**Surface energy and minimum direct gap of films that contain nitrogen**

Below are surface energy and minimum direct gap of 18 films that contain nitrogen. All values were calculated with r2SCAN using VASP 6.6.1.

```
crystal          crystal structure    film  surface energy (J/m²)  minimum direct gap (eV)
Si3As3N(0001)               P6_3/m   3.8 Å                   0.13                    2.481
NaNO2(110)                    Imm2  12.1 Å                   0.17                    2.858
AlBSbN(11-20)                 P3m1   6.8 Å                   0.24                    0.609
Sr3CrN3(0001)               P6_3/m   5.2 Å                   0.70                    0.530
YN(001)                  rock salt  12.3 Å                   1.14                    0.630
Sc3In2N5(010)                 Immm   9.1 Å                   1.14                    1.674
B3P2N(100)                    Imm2   7.5 Å                   1.21                    1.507
MgGeN2(11-20)                  R3m   6.4 Å                   1.33                    1.309
InN(10-10)                wurtzite   6.1 Å                   1.34                    0.774
LiGe2N3(110)                Cmc2_1   4.8 Å                   1.54                    2.554
AlBN2(11-20)                   R3m   4.3 Å                   1.82                    1.627
Y2GaInN4(11-20)               R-3m   8.4 Å                   1.88                    1.128
AlGa2N3(100)                Cmc2_1   4.7 Å                   2.10                    1.849
GaAlN2(100)                  P-4m2   7.9 Å                   2.29                    2.592
ScInN2(11-20)                 R-3m  11.5 Å                   2.30                    0.638
YScN2(100)                  P4/nmm  10.1 Å                   2.38                    1.040
Sc3AlN4(11-20)                R-3m   7.7 Å                   2.92                    0.569
BN(110)                zinc blende   3.8 Å                   3.22                    1.289
```

NaNO2(110) has the largest minimum direct gap in the table, 2.858 eV, and Sr3CrN3(0001) the smallest, 0.530 eV. Knowing the minimum direct gap of an entry says little about its surface energy in this table. Similar minimum direct gap does not mean similar surface energy: MgGeN2(11-20) and BN(110) have 1.309 eV and 1.289 eV, yet 1.33 J/m² and 3.22 J/m².